Mean nearest-neighbour distance and surface energy for a set of films that contain iron

For each of 10 films that contain iron, the table shows the mean nearest-neighbour distance and surface energy. These figures were computed with MACE-MPA-0, using MACE 0.3.16.

```
crystal          crystal structure    film  mean nearest-neighbour distance (Å)  surface energy (J/m²)
FeMoP(010)                    Pnma   5.5 Å                                2.298                   2.57
Fe2Co5(100)                   C2/m   3.9 Å                                2.393                   2.60
Fe2CoNi(110)                P4/mmm   8.2 Å                                2.419                   2.17
FeCo(110)                CsCl type  10.0 Å                                2.433                   2.43
NdFeSi(100)                 P4/nmm   4.1 Å                                2.460                   1.36
MnFeNi2(110)                  Pmmm   6.3 Å                                2.474                   1.94
FeNi(101)                   P4/mmm  10.3 Å                                2.478                   2.27
FeRu(110)                CsCl type   4.2 Å                                2.480                   2.04
FeNi2Pd2Pt(100)                 C2   8.7 Å                                2.556                   1.54
FeRh(110)                CsCl type  12.8 Å                                2.593                   1.89
```

There is a broad trend in the table. A higher surface energy tends to go with a smaller mean nearest-neighbour distance, though not in every case. Not every crystal fits. FeRu(110) has the higher surface energy (2.04 J/m², against 1.36 J/m² for NdFeSi(100)) but the larger mean nearest-neighbour distance (2.480 Å, against 2.460 Å). At one end of the surface energy column stands Fe2Co5(100) with 2.60 J/m². At the other end stands NdFeSi(100) with 1.36 J/m². Of the crystals listed, 3 contain cobalt. Their mean surface energy is 2.40 J/m², while the remaining crystals average 1.94 J/m².